For this entry we calculated the mean nearest-neighbour distance, formation energy and minimum direct gap of 12 crystals that contain gallium, using LDA as implemented in SIESTA.

\begin{tabular}{lrrr}
\hline
crystal & mean nearest-neighbour distance (Å) & formation energy (eV/atom) & minimum direct gap (eV) \\
\hline
Al3Ga2InAs6 (Pm) & 2.450 & -0.386 & 0.95 \\
Ga2InP3 (P3m1) & 2.371 & -0.301 & 0.97 \\
Ga3SbP2 (I-4m2) & 2.415 & -0.245 & 0.50 \\
YGaN2 (P-4m2) & 2.055 & -1.290 & 1.88 \\
Ga5As4P (R3m) & 2.414 & -0.344 & 0.67 \\
GaInO3 (R32) & 2.019 & -2.033 & 1.87 \\
YSc2GaN4 (C2/m) & 2.202 & -1.901 & 1.03 \\
Al3Ga2As3P2 (R3m) & 2.388 & -0.460 & 1.33 \\
Ga4PN3 (P-6m2) & 1.963 & 0.117 & 0.33 \\
LiGaTe2 (I-42d) & 2.636 & -0.584 & 1.74 \\
Y3Sc2Ga3N8 (Cm) & 2.039 & -1.658 & 1.40 \\
Ga8Te3Se3S2 (Pm) & 2.439 & -0.508 & 0.48 \\
\hline
\end{tabular}

The formation energy and the minimum direct gap mostly move in opposite directions here, with a few crystals out of step. Take Ga2InP3 (formation energy -0.301 eV/atom, minimum direct gap 0.97 eV) and Ga8Te3Se3S2 (formation energy -0.508 eV/atom, minimum direct gap 0.48 eV). The first has the higher formation energy, but its minimum direct gap is larger, which goes against the trend. No crystal in the table has a formation energy above that of Ga4PN3 (0.117 eV/atom) or below that of GaInO3 (-2.033 eV/atom).